Screening crystals of four elements by minimum direct gap, volume per atom and formation energy

The table below lists the minimum direct gap, volume per atom and formation energy of 8 crystals of four elements, calculated with PBEsol in GPAW.

```
crystal    structure  minimum direct gap (eV)  volume per atom (Å³)  formation energy (eV/atom)
NaCdCuTe2      P-4m2                     0.28                27.404                      -0.254
KYSi2O6        I-42m                     3.67                 9.400                      -2.692
BaTiB2O6         R-3                     2.56                11.963                      -2.862
HfZn2PbO6         R3                     1.56                11.838                      -1.868
Sr2NiPtO6      P-3m1                     1.07                12.885                      -1.639
K2PdBr3Cl       Amm2                     1.16                31.531                      -1.326
AlCuAs2P2         C2                     1.10                18.588                      -0.101
Zr2HfSiO8       C2/m                     2.56                11.337                      -3.198
```

At the two ends of the volume per atom range stand K2PdBr3Cl, at the top with 31.531 Å³, and KYSi2O6, at the bottom with 9.400 Å³. In this set, a larger volume per atom generally comes with a smaller minimum direct gap, although the relation is not strict. Compare K2PdBr3Cl and Sr2NiPtO6. The volume per atom of K2PdBr3Cl (31.531 Å³) is larger than that of Sr2NiPtO6 (12.885 Å³), but the minimum direct gap of K2PdBr3Cl (1.16 eV) is larger than that of Sr2NiPtO6 (1.07 eV). The 5 crystals that contain oxygen have a mean volume per atom of 11.485 Å³, compared with 25.841 Å³ for the rest. Whether all of these crystals can be made is not something calculations of this kind can answer. Some of them exist only on paper.